The net spin moments per atom of crystals that contain oxygen

FLEUR was used with LDA to calculate the net spin moments per atom of 12 crystals that contain oxygen. The table gives the results. Before these calculations, the structures had been relaxed with PBEsol. Unlike the other columns, the mean atomic mass is fixed by the formula. It was not calculated.

| crystal | net moment per atom (μB) | mean atomic mass (u) |
|---|---|---|
| Mn2ZnO4 (I4_1/amd) | 1.131 | 34.2 |
| TiMnPb2O6 (Fm-3m) | 0.300 | 61.3 |
| CeRuPO (P4/nmm) | 0.104 | 72.0 |
| TiVO4 (P-42_1m) | 0.166 | 27.1 |
| TiMnO3 (R-3) | 0.000 | 30.2 |
| Cr2O3 (R-3c) | 1.196 | 30.4 |
| SrMnO3 (cubic perovskite) | 0.596 | 38.1 |
| Sr2TiMnO6 (Fm-3m) | 0.300 | 37.4 |
| V2O3 (R-3c) | 0.388 | 30.0 |
| SrRuO3 (I4/mcm) | 0.210 | 47.3 |
| Sr2RuSnO6 (P4/mcc) | 0.077 | 49.1 |
| Eu2ZrTiO6 (P4/mmm) | 1.377 | 53.9 |

Knowing the net spin moment per atom of a crystal in this table says little about its mean atomic mass. The net spin moment per atom is largest for Eu2ZrTiO6 and smallest for TiMnO3. The values are 1.377 μB and 0.000 μB.